## Comparison of crystals of space group R32 that contain oxygen by density and volume per atom

For 6 crystals of space group R32 that contain oxygen, the table gives the density and volume per atom. These are calculated values, obtained with PBEsol in SIESTA. Unlike the other columns, the mean atomic mass comes from the formula alone and needs no calculation.

```
crystal    density (g/cm³)  volume per atom (Å³)  mean atomic mass (u)
AlGaO3               5.182                  9.27                  28.9
LaRu2BiO6            8.838                 12.14                  64.6
Li3GaO3              2.407                 13.66                  19.8
GaAg3O3              7.296                 14.35                  63.0
GeO2                 3.089                 18.75                  34.9
TiO2                 1.968                 22.46                  26.6
```

The density spans a range from 1.968 g/cm³ for TiO2 up to 8.838 g/cm³ for LaRu2BiO6, which mark the lowest and highest values in the set. There is a general tendency for a higher mean atomic mass to go with a higher density. Do not expect it to hold for every pair. Compare GeO2 with AlGaO3. The mean atomic mass is 34.9 u for GeO2 and 28.9 u for AlGaO3, so GeO2 has the higher mean atomic mass. Even so, its density is lower: 3.089 g/cm³ against 5.182 g/cm³. Why is GeO2 less dense than AlGaO3 despite its heavier atoms? Its atoms occupy more space, 18.75 Å³ compared with 9.27 Å³, and density is just mean atomic mass over volume per atom.